Here you'll find 14 point defects in crystals that contain aluminium. For each, the maximum gap near the Fermi level and substitution energy were calculated with PBEsol in CP2K.

```json
[
  {"crystal": "InAlSb2", "crystal structure": "P-4m2", "defect": "Si-doped, −2.25% biaxial strain in the (001) plane, cell of 32 atoms", "max. gap near the Fermi level (eV)": 0.252, "substitution energy (eV)": 1.06},
  {"crystal": "Al3SbAsP", "crystal structure": "P3m1", "defect": "Si-doped, +2.4% biaxial strain in the (0001) plane, cell of 24 atoms", "max. gap near the Fermi level (eV)": 0.503, "substitution energy (eV)": 0.84},
  {"crystal": "AlGaIn2O6", "crystal structure": "R3", "defect": "Cd-doped, cell of 40 atoms", "max. gap near the Fermi level (eV)": 1.514, "substitution energy (eV)": 4.11},
  {"crystal": "ScAlN2", "crystal structure": "C2/m", "defect": "Ga-doped, +1% biaxial strain in the (001) plane, cell of 32 atoms", "max. gap near the Fermi level (eV)": 0.693, "substitution energy (eV)": 2.24},
  {"crystal": "Al2Ga2SbAs3", "crystal structure": "Amm2", "defect": "Zn-doped, cell of 48 atoms", "max. gap near the Fermi level (eV)": 0.275, "substitution energy (eV)": 0.69},
  {"crystal": "Sc2Al3GaN6", "crystal structure": "Amm2", "defect": "Si-doped, cell of 24 atoms", "max. gap near the Fermi level (eV)": 0.622, "substitution energy (eV)": 7.49},
  {"crystal": "AlInAs2", "crystal structure": "P-4m2", "defect": "Cd-doped, cell of 32 atoms", "max. gap near the Fermi level (eV)": 0.580, "substitution energy (eV)": 0.80},
  {"crystal": "Al3Ga2InP6", "crystal structure": "Cm", "defect": "Zn-doped, cell of 36 atoms", "max. gap near the Fermi level (eV)": 1.332, "substitution energy (eV)": 1.09},
  {"crystal": "Al7Sb3As2P2", "crystal structure": "R3m", "defect": "Ge-doped, cell of 42 atoms", "max. gap near the Fermi level (eV)": 0.530, "substitution energy (eV)": 1.46},
  {"crystal": "Li2AlGaO4", "crystal structure": "C2/m", "defect": "Zn-doped, cell of 32 atoms", "max. gap near the Fermi level (eV)": 4.231, "substitution energy (eV)": 2.86},
  {"crystal": "Al2SbAs", "crystal structure": "P3m1", "defect": "P-doped, cell of 36 atoms", "max. gap near the Fermi level (eV)": 0.215, "substitution energy (eV)": -0.20},
  {"crystal": "Y2Sc2AlN5", "crystal structure": "R3m", "defect": "Ca-doped, cell of 30 atoms", "max. gap near the Fermi level (eV)": 0.205, "substitution energy (eV)": 2.40},
  {"crystal": "LaAlO3", "crystal structure": "R-3c", "defect": "Na-doped, cell of 40 atoms", "max. gap near the Fermi level (eV)": 3.885, "substitution energy (eV)": 7.87},
  {"crystal": "GaAl3N4", "crystal structure": "P3m1", "defect": "Ge-doped, cell of 32 atoms", "max. gap near the Fermi level (eV)": 2.867, "substitution energy (eV)": 2.66}
]
```

The substitution energy and the maximum gap near the Fermi level mostly move together, so a higher substitution energy usually means a larger maximum gap near the Fermi level. Compare Ca-doped Y2Sc2AlN5 with Cd-doped AlInAs2. Although the substitution energy of Ca-doped Y2Sc2AlN5 is higher (2.40 eV against 0.80 eV), its maximum gap near the Fermi level is smaller, at 0.205 eV against 0.580 eV.

The same happens with Si-doped Sc2Al3GaN6 and Ge-doped GaAl3N4: Si-doped Sc2Al3GaN6 has the higher substitution energy, 7.49 eV versus 2.66 eV, while its maximum gap near the Fermi level is smaller, 0.622 eV versus 2.867 eV. For the 3 crystals that contain oxygen, the mean substitution energy comes to 4.95 eV. The remaining crystals average 1.87 eV. The substitution energy ranges from -0.20 eV for P-doped Al2SbAs up to 7.87 eV for Na-doped LaAlO3.

The defects are neutral, and their energies are for atoms exchanged with the pure elements.